Selected crystals of space group I-42d that contain selenium: calculated minimum direct gap, refractive index and lattice parameter c

The 10 crystals of space group I-42d that contain selenium below are listed with their minimum direct gap, refractive index and lattice parameter c, computed by PBEsol in the unnamed plane-wave code.

| crystal | minimum direct gap (eV) | long-wavelength refractive index | c (Å) |
|---|---|---|---|
| Mg2SeS | 2.82 | 2.11 | 11.5620 |
| LiAlSe2 | 2.91 | 2.26 | 10.7058 |
| Mg2TeSe | 2.25 | 2.30 | 12.3241 |
| LiGaSe2 | 2.12 | 2.45 | 10.7807 |
| LiInSe2 | 1.60 | 2.46 | 11.6780 |
| Zn2SeS | 1.62 | 2.60 | 10.9782 |
| GeSe2 | 1.62 | 2.86 | 9.6043 |
| CaLa2Se4 | 1.72 | 3.02 | 8.9484 |
| AgBSe2 | 1.63 | 3.07 | 9.2324 |
| CuBSe2 | 1.35 | 3.15 | 9.6448 |

The lattice parameter c is largest for Mg2TeSe and smallest for CaLa2Se4, at 12.3241 Å and 8.9484 Å respectively. A higher refractive index mostly goes with a smaller lattice parameter c in these crystals. A deviation: LiInSe2 has refractive index 2.46 and lattice parameter c 11.6780 Å, while LiAlSe2 has refractive index 2.26 and lattice parameter c 10.7058 Å. Although the refractive index of LiInSe2 is higher, its lattice parameter c is larger.